**Calculated mean nearest-neighbour distance, shear modulus, elastic constant C11 and Poisson's ratio for crystals with the half-Heusler structure that contain antimony**

We calculated the mean nearest-neighbour distance, shear modulus, elastic constant C11 and Poisson's ratio of 6 crystals with the half-Heusler structure that contain antimony with PBEsol, using SIESTA 5.4.2. The results are collected in the table.

```
crystal  mean nearest-neighbour distance (Å)  shear modulus (GPa)  C11 (GPa)  Poisson's ratio
TaFeSb                                2.5551                96.75      359.4           0.2867
YNiSb                                 2.7192                64.15      212.8           0.2426
LiZnSb                                2.7220                31.43       84.4           0.2683
MgAuSb                                2.8174                29.26      103.8           0.3329
YPdSb                                 2.8263                49.01      159.8           0.2894
YPtSb                                 2.8293                53.52      178.7           0.2912
```

- As a tendency, a higher Poisson's ratio went with a larger mean nearest-neighbour distance in this table.
- The trend did not hold for TaFeSb and YNiSb: TaFeSb had the higher Poisson's ratio (0.2867, against 0.2426 for YNiSb), but its mean nearest-neighbour distance, 2.5551 Å, was smaller than that of YNiSb, 2.7192 Å.
- In the series YNiSb 2.7192 Å, YPdSb 2.8263 Å, YPtSb 2.8293 Å, where one element moved down its group, the mean nearest-neighbour distance increased at every step.
- YPtSb came out with the largest mean nearest-neighbour distance, 2.8293 Å, while TaFeSb had the smallest mean nearest-neighbour distance, 2.5551 Å.